# Density, electron mean free path at 300 K and basal-plane product of resistivity and mean free path of crystals that contain gold

For 14 crystals that contain gold, we calculated density, electron mean free path at 300 K and basal-plane product of resistivity and mean free path with r2SCAN in the unnamed code. The results are in the table.

```json
[
  {"crystal": "Al3AuRu2 (P4/mmm)", "density (g/cm³)": 9.47, "electron mean free path at 300 K (nm)": 28.23, "basal-plane product of resistivity and mean free path (×10⁻¹⁶ Ω m²)": 12.691},
  {"crystal": "SrCuAuGe2 (I-4m2)", "density (g/cm³)": 8.21, "electron mean free path at 300 K (nm)": 8.27, "basal-plane product of resistivity and mean free path (×10⁻¹⁶ Ω m²)": 16.612},
  {"crystal": "In4NiAu (P4/mmm)", "density (g/cm³)": 9.21, "electron mean free path at 300 K (nm)": 17.09, "basal-plane product of resistivity and mean free path (×10⁻¹⁶ Ω m²)": 10.321},
  {"crystal": "BaAl2AuGe (I4mm)", "density (g/cm³)": 6.81, "electron mean free path at 300 K (nm)": 9.64, "basal-plane product of resistivity and mean free path (×10⁻¹⁶ Ω m²)": 17.407},
  {"crystal": "BaIn2AuGe (I4mm)", "density (g/cm³)": 8.14, "electron mean free path at 300 K (nm)": 10.44, "basal-plane product of resistivity and mean free path (×10⁻¹⁶ Ω m²)": 17.285},
  {"crystal": "Ag3Au (I4/mmm)", "density (g/cm³)": 12.47, "electron mean free path at 300 K (nm)": 38.54, "basal-plane product of resistivity and mean free path (×10⁻¹⁶ Ω m²)": 9.849},
  {"crystal": "InNiAu2 (P4/mmm)", "density (g/cm³)": 14.34, "electron mean free path at 300 K (nm)": 5.55, "basal-plane product of resistivity and mean free path (×10⁻¹⁶ Ω m²)": 9.066},
  {"crystal": "Au3Pt (P-6m2)", "density (g/cm³)": 19.28, "electron mean free path at 300 K (nm)": 23.93, "basal-plane product of resistivity and mean free path (×10⁻¹⁶ Ω m²)": 7.949},
  {"crystal": "Cu3Au (I4/mmm)", "density (g/cm³)": 12.34, "electron mean free path at 300 K (nm)": 32.29, "basal-plane product of resistivity and mean free path (×10⁻¹⁶ Ω m²)": 8.469},
  {"crystal": "InAu2Sb (P-6m2)", "density (g/cm³)": 11.44, "electron mean free path at 300 K (nm)": 8.72, "basal-plane product of resistivity and mean free path (×10⁻¹⁶ Ω m²)": 12.271},
  {"crystal": "CoAuSn2 (P-3m1)", "density (g/cm³)": 10.62, "electron mean free path at 300 K (nm)": 9.64, "basal-plane product of resistivity and mean free path (×10⁻¹⁶ Ω m²)": 7.943},
  {"crystal": "InAgAu2 (I-4m2)", "density (g/cm³)": 13.95, "electron mean free path at 300 K (nm)": 11.54, "basal-plane product of resistivity and mean free path (×10⁻¹⁶ Ω m²)": 10.135},
  {"crystal": "In2Au (P4/mmm)", "density (g/cm³)": 10.19, "electron mean free path at 300 K (nm)": 6.68, "basal-plane product of resistivity and mean free path (×10⁻¹⁶ Ω m²)": 11.835},
  {"crystal": "BaAu2 (P6/mmm)", "density (g/cm³)": 10.35, "electron mean free path at 300 K (nm)": 13.77, "basal-plane product of resistivity and mean free path (×10⁻¹⁶ Ω m²)": 20.539}
]
```

Crystals with a larger basal-plane product of resistivity and mean free path mostly have a lower density. The trend fails for InAgAu2 and CoAuSn2. InAgAu2 has the larger basal-plane product of resistivity and mean free path of the two, 10.135 ×10⁻¹⁶ Ω m² against 7.943 ×10⁻¹⁶ Ω m². Still, its density is higher, at 13.95 g/cm³ against 10.62 g/cm³. In basal-plane product of resistivity and mean free path, CoAuSn2 sits at the bottom with 7.943 ×10⁻¹⁶ Ω m². BaAu2 sits at the top with 20.539 ×10⁻¹⁶ Ω m².